# Calculated volume per atom and density of crystals of space group R-3m

Calculations with PBE in VASP 6.6.1 gave volume per atom and density for 13 crystals of space group R-3m. The results are listed below. Unlike the other values, the mean atomic mass is fixed by the formula.

```
crystal	volume per atom (Å³)	mean atomic mass (u)	density (g/cm³)
SrPbTe2	37.0	138	6.2
GaTlTe2	30.3	132	7.2
HfTa	20.0	180	14.9
Mn2Ni4HgGe	13.1	77	9.8
MgTl2As2	27.8	117	7.0
Li4AgCl5	18.1	31	2.9
V2CN	8.9	32	6.0
MgIn3	25.4	92	6.0
Zn6AlSn	18.1	67	6.2
CoPd3Si8	15.3	50	5.4
BaCaF4	17.2	42	4.1
TiPtN2	10.7	68	10.6
Ti3NiCu2S8	17.6	42	3.9
```

The density is highest for HfTa (14.9 g/cm³) and lowest for Li4AgCl5 (2.9 g/cm³). Sorted by density, the crystals show a mostly rising mean atomic mass. A crystal with a higher density usually has a higher mean atomic mass.

Compare TiPtN2 and SrPbTe2. For TiPtN2, the density is 10.6 g/cm³, for SrPbTe2 it is 6.2 g/cm³. So the density of TiPtN2 is higher. But the mean atomic mass of TiPtN2, 68 u, is lower than that of SrPbTe2, 138 u. Why is SrPbTe2 less dense than TiPtN2, with heavier atoms? Its volume per atom is larger, 37.0 Å³ against 10.7 Å³. Since density is mean atomic mass over volume per atom, this fully explains it.